### Table of crystals of space group I4_1/amd that contain selenium: mean nearest-neighbour distance, density and lattice parameter c

Calculated mean nearest-neighbour distance, density and lattice parameter c are given for 7 crystals of space group I4_1/amd that contain selenium. The calculations were done with SevenNet-0 in SevenNet. The mean atomic mass is fixed by the formula. It is not obtained from the calculations.

```
crystal,mean nearest-neighbour distance (Å),mean atomic mass (u),density (g/cm³),c (Å)
MnPbSe2,2.847,105,7.0,11.6556
LuVSe4,2.377,90,5.5,7.6360
MnCdSe2,2.769,81,6.2,11.1982
ZrSiSe4,2.368,73,4.7,7.9198
TiSe2,2.538,69,5.0,10.5308
CaMnSe2,2.810,63,4.5,11.4144
LiFeSe2,2.469,55,5.2,10.9011
```

A tendency is seen between mean nearest-neighbour distance and lattice parameter c. Where the mean nearest-neighbour distance is larger, the lattice parameter c is mostly larger too. One exception is LuVSe4 compared with ZrSiSe4: LuVSe4 has the larger mean nearest-neighbour distance of the two (2.377 Å against 2.368 Å), yet its lattice parameter c is smaller (7.6360 Å against 7.9198 Å). At the top of the range in lattice parameter c stands MnPbSe2, with 11.6556 Å. At the bottom stands LuVSe4, with 7.6360 Å. If only the 3 crystals that contain manganese are taken, the mean lattice parameter c is 11.4227 Å. For the others, the mean is 9.2469 Å.